## Crystals that contain vanadium compared by volume per atom and density

This table holds calculated values of volume per atom and density for 12 crystals that contain vanadium. The calculations used PET-OMAD-S and were run in UPET. Unlike the other columns, the mean atomic mass comes from the formula and not from the calculations.

| crystal | structure | volume per atom (Å³) | mean atomic mass (u) | density (g/cm³) |
|---|---|---|---|---|
| VAlO4 | I-4m2 | 10.103 | 24 | 3.9 |
| TaVSe5 | I4mm | 35.874 | 90 | 4.1 |
| NbV2N3 | P-6 | 9.920 | 39 | 6.6 |
| ZrTiVN3 | P3m1 | 9.810 | 39 | 6.5 |
| V2C | P-3m1 | 10.559 | 38 | 6.0 |
| Ti2TaNbV2N6 | C2 | 9.464 | 46 | 8.1 |
| V10Si3Sn3 | P-62m | 14.678 | 59 | 6.7 |
| HfNb2VN4 | P2/m | 10.270 | 59 | 9.5 |
| Hf2VCN2 | Imm2 | 10.710 | 75 | 11.6 |
| TiVC2 | P4/mmm | 9.265 | 31 | 5.5 |
| V3Cu | Cu3Au type | 12.543 | 54 | 7.2 |
| TiVW2Se8 | Cmm2 | 20.884 | 92 | 7.3 |

The volume per atom is largest for TaVSe5 at 35.874 Å³ and smallest for TiVC2 at 9.265 Å³. Crystals with a larger volume per atom mostly have a higher mean atomic mass as well. VAlO4 and Ti2TaNbV2N6 go against this tendency. VAlO4 has the larger volume per atom (10.103 Å³ against 9.464 Å³), yet its mean atomic mass, 24 u, is lower than that of Ti2TaNbV2N6, 46 u. VAlO4 and HfNb2VN4 have nearly the same volume per atom, 10.103 Å³ and 10.270 Å³, but clearly different mean atomic masses, 24 u and 59 u.